# Calculated maximum atomic spin moment and maximum gap near the Fermi level of point defects in crystals that contain nitrogen

The table lists the maximum atomic spin moment and maximum gap near the Fermi level of 7 point defects in crystals that contain nitrogen, calculated with PW91 in GPAW 26.7.0. Structures: relaxed with PBE before these calculations.

```
crystal,crystal structure,defect,max. spin moment of an atom (μB),max. gap near the Fermi level (eV)
Zr2BrN2Cl,–,"V-doped, sheet, cell of 24 atoms",0.797,1.224
Ga3AlN4,Cm,"Ga vacancy (site 3 of 6), cell of 31 atoms",0.259,0.948
Al3Ga2InN6,Cm,"Ga vacancy (site 2 of 2), cell of 35 atoms",0.219,1.363
GaAlN2,P-4m2,"Si-doped, cell of 32 atoms",0.200,0.775
AlGa2N3,P6_3mc,"Pb-doped, cell of 36 atoms",0.124,1.180
Al3GaB2N6,Cm,"Al interstitial, cell of 37 atoms",0.078,1.125
Si3N4,I-43d,"In-doped, cell of 28 atoms",0.042,3.637
```

In-doped Si3N4 has the largest maximum gap near the Fermi level in the table (3.637 eV), and Si-doped GaAlN2 has the smallest maximum gap near the Fermi level (0.775 eV). The maximum gap near the Fermi level and the maximum atomic spin moment show no consistent connection here.